This table gives calculated volume per atom and extinction coefficient at 193 nm of 8 crystals that contain oxygen. The calculations were done with rev-vdW-DF2 in VASP.

| crystal | structure | volume per atom (Å³) | extinction coefficient at 193 nm |
|---|---|---|---|
| Sc2Ge2O5 | P-3m1 | 13.1 | 1.97 |
| Lu2Ge2O5 | P-3m1 | 14.1 | 1.49 |
| SiPb5O8 | P-1 | 15.8 | 1.48 |
| In2Ge2O5 | P-3m1 | 13.6 | 1.43 |
| SnPb5O8 | P-1 | 18.2 | 1.40 |
| ScFeO3 | P4mm | 12.0 | 1.31 |
| RuO4 | C2/c | 15.3 | 0.79 |
| SiO2 | CdI2 type | 9.5 | 0.03 |

The table shows no clear relation between extinction coefficient at 193 nm and volume per atom. The mean extinction coefficient at 193 nm is 1.63 among the 3 crystals that contain germanium and 1.00 among the others.